Here we have 15 crystals that contain zirconium, and the table gives their formation energy and mean nearest-neighbour distance as we calculate them with r2SCAN in GPAW 26.7.0.

| crystal | formation energy (eV/atom) | mean nearest-neighbour distance (Å) |
|---|---|---|
| ZrHfPb2O6 (P4/mmm) | -2.69 | 2.2406 |
| Ba2ZrTiO6 (P4/mmm) | -3.47 | 2.1849 |
| Zr4Pt7Ge6 (Im-3m) | -0.76 | 2.6787 |
| ZrAl2 (cubic Laves) | -0.61 | 2.8041 |
| Zr4Ag4Si5Ge3 (I-42m) | -0.36 | 2.7109 |
| ZrTi3S8 (P-4m2) | -1.44 | 2.3980 |
| ZrTiSi2 (Pmmm) | -0.51 | 2.7123 |
| ZrTaInC (P-6m2) | -0.69 | 2.4417 |
| Zr2TaN3 (I4/mmm) | -1.61 | 2.2299 |
| ZrTiW2Si4 (Pmm2) | -0.21 | 2.5808 |
| Zr2Hf3Ti2Si5 (C2) | -0.41 | 2.7250 |
| Zr6CN5 (P2/m) | -1.83 | 2.2869 |
| ZrVCN (R3m) | -1.12 | 2.1628 |
| BaZrAl2O6 (R32) | -3.12 | 2.0011 |
| ZrTiInC (P-6m2) | -0.82 | 2.4223 |

Formation energy and mean nearest-neighbour distance tend to move together here: a higher formation energy usually comes with a larger mean nearest-neighbour distance. Compare ZrTiW2Si4 with ZrAl2. With -0.21 eV/atom against -0.61 eV/atom, ZrTiW2Si4 has the higher formation energy, yet its mean nearest-neighbour distance of 2.5808 Å comes out smaller than the 2.8041 Å we find for ZrAl2. Now look at ZrVCN and ZrHfPb2O6, which give another exception. The formation energy of ZrVCN is higher (-1.12 eV/atom versus -2.69 eV/atom), but its mean nearest-neighbour distance comes out smaller than that of ZrHfPb2O6 (2.1628 Å versus 2.2406 Å).